Fermi velocity and density of states near the Fermi level across a set of crystals that contain carbon

For 11 crystals that contain carbon, we calculated the Fermi velocity and density of states near the Fermi level with r2SCAN, running VASP 6.6.1. Here is what came out. Before these calculations, we relaxed all structures with LDA. The mean atomic mass is not a calculated result. It follows directly from the formula.

| crystal | mean Fermi velocity (×10⁵ m/s) | DOS within 0.2 eV of the Fermi level (states/eV per atom) | mean atomic mass (u) |
|---|---|---|---|
| TaC (zinc blende) | 7.7 | 0.313 | 96.48 |
| PbC (NiAs type) | 7.5 | 0.427 | 109.61 |
| Hf2AsC (R-3m) | 6.7 | 0.314 | 110.98 |
| TiVCN (P4/mmm) | 5.2 | 0.498 | 31.21 |
| WC (zinc blende) | 4.8 | 0.469 | 97.93 |
| TiVCN (R3m) | 4.6 | 0.387 | 31.21 |
| HfMoAsC (P3m1) | 3.4 | 0.443 | 90.34 |
| HfMoCO (P3m1) | 2.4 | 0.351 | 75.61 |
| Fe2CO (R-3m) | 1.8 | 0.846 | 34.92 |
| EuSiCO (P3m1) | 1.8 | 0.832 | 52.01 |
| SrSiCO (P3m1) | 1.5 | 0.906 | 35.93 |

- On the whole, the Fermi velocity goes down as the density of states near the Fermi level goes up, although some crystals may not fit the trend.
- TiVCN (P4/mmm) and HfMoCO go against this. The density of states near the Fermi level of TiVCN (P4/mmm) is higher (0.498 states/eV per atom versus 0.351 states/eV per atom), but its Fermi velocity, 5.2 ×10⁵ m/s, is higher than the 2.4 ×10⁵ m/s of HfMoCO.
- The 4 crystals that contain oxygen have a mean density of states near the Fermi level of 0.734 states/eV per atom, compared with 0.407 states/eV per atom for the rest.
- Of the crystals in the table, SrSiCO has the highest density of states near the Fermi level, at 0.906 states/eV per atom, and TaC the lowest, at 0.313 states/eV per atom.